The table lists the band gaps of 9 crystals that contain silicon, calculated with revTPSS in VASP 6.6.1. All crystal structures had been relaxed with another method, HSE06, before these runs. Mean atomic mass is fixed by the formula and is not a result of the calculations. Some of these crystals exist only on paper, and calculations like these cannot tell whether all of them can be made.

| crystal | structure | band gap (eV) | mean atomic mass (u) |
|---|---|---|---|
| SiO2 | P6_222 | 6.0 | 20 |
| Si2SnO6 | C222 | 3.7 | 30 |
| ZrTi2SiO8 | Cmmm | 2.0 | 29 |
| MgCuAgSiS4 | I-4 | 1.6 | 44 |
| ZnCuAgSiS4 | I-4 | 1.2 | 49 |
| SiTe2 | P4_12_12 | 0.9 | 94 |
| Ag2SiSe3 | Cmc2_1 | 0.7 | 80 |
| CuAgHgSiS4 | I-4 | 0.5 | 66 |
| Ca6SiSnO2 | Fm-3m | 0.0 | 42 |

At 6.0 eV, the band gap of SiO2 is the largest in the table. At 0.0 eV, that of Ca6SiSnO2 is the smallest. Band gap and mean atomic mass mostly run opposite: a larger band gap usually comes with a lower mean atomic mass. SiTe2 and Ca6SiSnO2 are an exception. With 0.9 eV against 0.0 eV, SiTe2 has the larger band gap, yet its mean atomic mass of 94 u is higher than the 42 u of Ca6SiSnO2. Crystals that contain oxygen (4 in the table) average 2.9 eV in band gap, the rest 1.0 eV.